## Computed work function, surface energy and maximum atomic spin moment of films that contain cobalt

We calculated the work function, surface energy and maximum atomic spin moment of 10 films that contain cobalt with LDA in Quantum ESPRESSO. The table gives the values.

| crystal | crystal structure | film | work function (eV) | surface energy (J/m²) | max. spin moment of an atom (μB) |
|---|---|---|---|---|---|
| CoNi2Pd3(100) | C2/m | 12.8 Å | 5.403 | 1.86 | 1.98 |
| Fe2Co(010) | Cmmm | 17.6 Å | 5.214 | 2.91 | 2.68 |
| MnCo2Si(110) | Heusler | 5.8 Å | 5.083 | 2.58 | 2.95 |
| Fe3CoNiPd(010) | Amm2 | 7.1 Å | 5.001 | 2.77 | 2.86 |
| CoIr(11-20) | R-3m | 6.5 Å | 4.983 | 3.27 | 1.68 |
| VAlFeCo(110) | F-43m | 5.9 Å | 4.976 | 2.73 | 0.00 |
| CoCuAg(110) | I4mm | 7.4 Å | 4.867 | 1.75 | 1.76 |
| Co4Cu(001) | Immm | 6.1 Å | 4.858 | 3.17 | 1.79 |
| CrCoAs(100) | P4/nmm | 8.8 Å | 4.823 | 2.14 | 2.58 |
| FeCoNi(100) | Imm2 | 4.8 Å | 4.684 | 3.01 | 2.74 |

In this set, the work function was largest for CoNi2Pd3(100), with 5.403 eV, and smallest for FeCoNi(100), with 4.684 eV. No clear connection between the work function and the surface energy was found in this set. Although their work function was almost equal, at 4.867 eV for CoCuAg(110) and 4.858 eV for Co4Cu(001), the surface energy differed clearly, with 1.75 J/m² for CoCuAg(110) and 3.17 J/m² for Co4Cu(001).